The following table collects calculated density, formation energy and volume per atom for 10 crystals of space group Pmm2. We obtain them with PBE in Quantum ESPRESSO.

<table>
<tr><th>crystal</th><th>density (g/cm³)</th><th>formation energy (eV/atom)</th><th>volume per atom (Å³)</th></tr>
<tr><td>SrZr2SnO6</td><td>5.447</td><td>-2.8316</td><td>14.78</td></tr>
<tr><td>Li2TaNbO6</td><td>4.999</td><td>-2.5831</td><td>12.75</td></tr>
<tr><td>CaMgAsCl</td><td>2.932</td><td>-1.2619</td><td>24.74</td></tr>
<tr><td>Mg4PTe2Br</td><td>3.056</td><td>-0.8316</td><td>31.47</td></tr>
<tr><td>NbWCN</td><td>11.701</td><td>-0.6297</td><td>10.74</td></tr>
<tr><td>Al5GaAs6</td><td>3.837</td><td>-0.4634</td><td>23.59</td></tr>
<tr><td>PdPtS2</td><td>7.918</td><td>-0.3986</td><td>19.17</td></tr>
<tr><td>Al3SbAsP3</td><td>3.217</td><td>-0.2513</td><td>23.91</td></tr>
<tr><td>Cd3Pt3SnSb</td><td>11.239</td><td>-0.1708</td><td>21.48</td></tr>
<tr><td>SiGeSn2</td><td>4.857</td><td>0.1193</td><td>28.90</td></tr>
</table>

The smallest volume per atom belongs to NbWCN (10.74 Å³), the largest volume per atom to Mg4PTe2Br (31.47 Å³). The density and the volume per atom tend to move in opposite directions: a higher density usually comes with a smaller volume per atom. Cd3Pt3SnSb runs against this tendency: its density is higher than that of Li2TaNbO6 (11.239 g/cm³ against 4.999 g/cm³), yet its volume per atom is larger (21.48 Å³ against 12.75 Å³). Density divides the mean atomic mass by the volume per atom. For Cd3Pt3SnSb the mean mass is 145.37 u, compared with 38.37 u for Li2TaNbO6, and this difference more than makes up for its larger volume per atom, so Cd3Pt3SnSb is denser. The comparison of SiGeSn2 with Al3SbAsP3 shows the same kind of departure. With 4.857 g/cm³ against 3.217 g/cm³, SiGeSn2 has the higher density, but its volume per atom of 28.90 Å³ is larger than that of Al3SbAsP3, which is 23.91 Å³. Why does SiGeSn2 have the higher density even though each atom takes up more room than in Al3SbAsP3? Its mean atomic mass is 84.53 u, while that of Al3SbAsP3 is only 46.32 u, and this explains the result.